The mean nearest-neighbour distance and surface energy in the following table were computed in SevenNet 0.13.0 with SevenNet-l3i5, for 12 films with (110) faces.

| crystal | crystal structure | film | mean nearest-neighbour distance (Å) | surface energy (J/m²) |
|---|---|---|---|---|
| Ta2RuRe(110) | Heusler | 9.0 Å | 2.6878 | 2.222 |
| SnS2(110) | Fd-3m | 7.9 Å | 2.5415 | 0.263 |
| Ir(110) | fcc | 12.2 Å | 2.6891 | 2.770 |
| LiMg2Pt(110) | Heusler | 4.5 Å | 2.7058 | 0.661 |
| TiNbSi4(110) | F222 | 4.1 Å | 2.6474 | 1.567 |
| BP(110) | zinc blende | 11.2 Å | 1.9341 | 1.558 |
| HfNiGe(110) | half-Heusler | 8.2 Å | 2.5099 | 1.558 |
| Ta3Mo3N4(110) | P4mm | 4.3 Å | 2.1106 | 1.658 |
| Ni3Cu2(110) | I4/mmm | 7.0 Å | 2.4753 | 1.853 |
| ZnO(110) | zinc blende | 9.8 Å | 1.9543 | 0.886 |
| AlNi(110) | CsCl type | 8.2 Å | 2.4663 | 1.484 |
| MnNi(110) | P4/mmm | 12.5 Å | 2.4708 | 1.397 |

The lowest surface energy belongs to SnS2(110), at 0.263 J/m². The highest belongs to Ir(110), at 2.770 J/m². The mean nearest-neighbour distance does not follow the surface energy in any obvious pattern here. Compare TiNbSi4(110) and BP(110). Their surface energies are 1.567 J/m² and 1.558 J/m², nearly equal, but their mean nearest-neighbour distances are 2.6474 Å and 1.9341 Å.